Tabulated density, minimum optical phonon frequency, maximum zone-centre phonon frequency without LO shift and mean nearest-neighbour distance for crystals of space group P3m1 that contain carbon

The following table gives the calculated density, minimum optical phonon frequency, maximum zone-centre phonon frequency without LO shift and mean nearest-neighbour distance of 14 crystals of space group P3m1 that contain carbon. The calculations were carried out with r2SCAN in the unnamed plane-wave code.

```json
[
  {"crystal": "TiMoC", "density (g/cm³)": 6.9, "min. optical phonon at Γ (cm⁻¹)": 175, "max. phonon at Γ, no LO shift (cm⁻¹)": 659.35, "mean nearest-neighbour distance (Å)": 2.12},
  {"crystal": "TiNbC", "density (g/cm³)": 6.2, "min. optical phonon at Γ (cm⁻¹)": 170, "max. phonon at Γ, no LO shift (cm⁻¹)": 611.72, "mean nearest-neighbour distance (Å)": 2.15},
  {"crystal": "SiPbC2", "density (g/cm³)": 7.7, "min. optical phonon at Γ (cm⁻¹)": 144, "max. phonon at Γ, no LO shift (cm⁻¹)": 805.17, "mean nearest-neighbour distance (Å)": 1.97},
  {"crystal": "ZrWC", "density (g/cm³)": 11.0, "min. optical phonon at Γ (cm⁻¹)": 134, "max. phonon at Γ, no LO shift (cm⁻¹)": 614.89, "mean nearest-neighbour distance (Å)": 2.19},
  {"crystal": "Si2GeC", "density (g/cm³)": 3.8, "min. optical phonon at Γ (cm⁻¹)": 117, "max. phonon at Γ, no LO shift (cm⁻¹)": 720.27, "mean nearest-neighbour distance (Å)": 2.05},
  {"crystal": "VSiC2", "density (g/cm³)": 3.9, "min. optical phonon at Γ (cm⁻¹)": 115, "max. phonon at Γ, no LO shift (cm⁻¹)": 819.34, "mean nearest-neighbour distance (Å)": 1.90},
  {"crystal": "Hf2TiC2N", "density (g/cm³)": 10.7, "min. optical phonon at Γ (cm⁻¹)": 113, "max. phonon at Γ, no LO shift (cm⁻¹)": 673.03, "mean nearest-neighbour distance (Å)": 2.23},
  {"crystal": "HfTaC", "density (g/cm³)": 13.8, "min. optical phonon at Γ (cm⁻¹)": 108, "max. phonon at Γ, no LO shift (cm⁻¹)": 597.19, "mean nearest-neighbour distance (Å)": 2.22},
  {"crystal": "MoSi3C4", "density (g/cm³)": 4.3, "min. optical phonon at Γ (cm⁻¹)": 95, "max. phonon at Γ, no LO shift (cm⁻¹)": 844.18, "mean nearest-neighbour distance (Å)": 1.90},
  {"crystal": "NbSi3C4", "density (g/cm³)": 4.1, "min. optical phonon at Γ (cm⁻¹)": 81, "max. phonon at Γ, no LO shift (cm⁻¹)": 854.32, "mean nearest-neighbour distance (Å)": 1.92},
  {"crystal": "Ta3MoC2", "density (g/cm³)": 13.6, "min. optical phonon at Γ (cm⁻¹)": 74, "max. phonon at Γ, no LO shift (cm⁻¹)": 657.76, "mean nearest-neighbour distance (Å)": 2.16},
  {"crystal": "Zr3HfAl2C2", "density (g/cm³)": 6.4, "min. optical phonon at Γ (cm⁻¹)": 65, "max. phonon at Γ, no LO shift (cm⁻¹)": 577.21, "mean nearest-neighbour distance (Å)": 2.47},
  {"crystal": "Hf3Al2WC2", "density (g/cm³)": 10.7, "min. optical phonon at Γ (cm⁻¹)": 58, "max. phonon at Γ, no LO shift (cm⁻¹)": 628.43, "mean nearest-neighbour distance (Å)": 2.38},
  {"crystal": "ZrSi7C8", "density (g/cm³)": 3.6, "min. optical phonon at Γ (cm⁻¹)": -32, "max. phonon at Γ, no LO shift (cm⁻¹)": 932.11, "mean nearest-neighbour distance (Å)": 1.91}
]
```

In general, a larger mean nearest-neighbour distance is accompanied by a lower maximum zone-centre phonon frequency without LO shift, although the relation is not strict. Comparison of Hf2TiC2N with TiNbC shows a departure from this pattern. The mean nearest-neighbour distance of Hf2TiC2N is larger (2.23 Å compared with 2.15 Å), whereas its maximum zone-centre phonon frequency without LO shift is higher (673.03 cm⁻¹ compared with 611.72 cm⁻¹). In the table, imaginary phonon frequencies are listed as negative values, and any such value indicates that the structure is not stable in the form considered.